# Results for point defects in crystals that contain oxygen: change in volume per atom, substitution energy, density of states near the Fermi level and distance to the site's neighbours

Below are calculated values of the change in volume per atom, substitution energy, density of states near the Fermi level and distance to the site's neighbours for 13 point defects in crystals that contain oxygen. The method is PBEsol, and the program is the unnamed code.

\begin{tabular}{lrrrrrr}
\hline
crystal & crystal structure & defect & change in volume (\%) & substitution energy (eV) & DOS within 0.4 eV of the Fermi level (states/eV per atom) & mean distance to neighbours (Å) \\
\hline
BaNb3O6 & R3m & Ta-doped, cell of 30 atoms & 0.06 & -0.048 & 0.4 & 2.080 \\
Ti2O & CdI2 type & N-doped, cell of 27 atoms & 0.20 & 1.332 & 0.5 & 2.071 \\
BaBiO3 & R-3 & Ge-doped, cell of 30 atoms & -4.79 & -1.454 & 0.1 & 1.949 \\
Y2BiO2 & I4/mmm & N-doped, −0.75\% biaxial strain in the (001) plane, cell of 25 atoms & 2.20 & 4.095 & 0.1 & 2.157 \\
LiCo2O4 & Imma & Na-doped, cell of 28 atoms & 2.44 & 1.427 & 0.6 & 2.141 \\
Ca2CuO3 & Immm & Li-doped, cell of 30 atoms & -0.67 & -1.619 & 0.1 & 1.953 \\
ZnCdO2 & R-3m & In-doped, cell of 28 atoms & 1.12 & -0.456 & 0.0 & 2.223 \\
RuWO4 & P-42\_1m & P-doped, cell of 24 atoms & 4.31 & 3.967 & 0.3 & 2.128 \\
Ga2CO & R3m & F-doped, cell of 28 atoms & 2.22 & 0.811 & 0.1 & 2.260 \\
BaRuO3 & P6\_3/mmc & P-doped, cell of 30 atoms & 4.16 & 4.204 & 0.6 & 2.077 \\
RuO2 & P4\_2/mnm & Na-doped, cell of 24 atoms & 2.79 & -0.203 & 0.6 & 2.188 \\
CoO & R-3m & Li-doped, cell of 28 atoms & -0.36 & -3.142 & 0.9 & 2.083 \\
CaRuO3 & P6\_322 & Na-doped, cell of 30 atoms & 0.38 & 3.234 & 0.6 & 2.403 \\
\hline
\end{tabular}

The substitution energy of P-doped BaRuO3 is 4.204 eV, the highest in the table. The substitution energy of Li-doped CoO is −3.142 eV, the lowest. The substitution energy and the change in volume per atom tend to rise together. Where the substitution energy is higher, the change in volume per atom is mostly larger too.

The tendency fails for Na-doped CaRuO3 and Na-doped RuO2. Of the two, Na-doped CaRuO3 has the higher substitution energy, with 3.234 eV against −0.203 eV. But the change in volume per atom of Na-doped CaRuO3 is smaller: 0.38 % against 2.79 %. If only the 4 crystals that contain ruthenium are counted, the mean substitution energy is 2.800 eV. The other crystals give a mean of 0.105 eV.

All defects here carry no charge. The energies refer to exchange of atoms with the pure elements.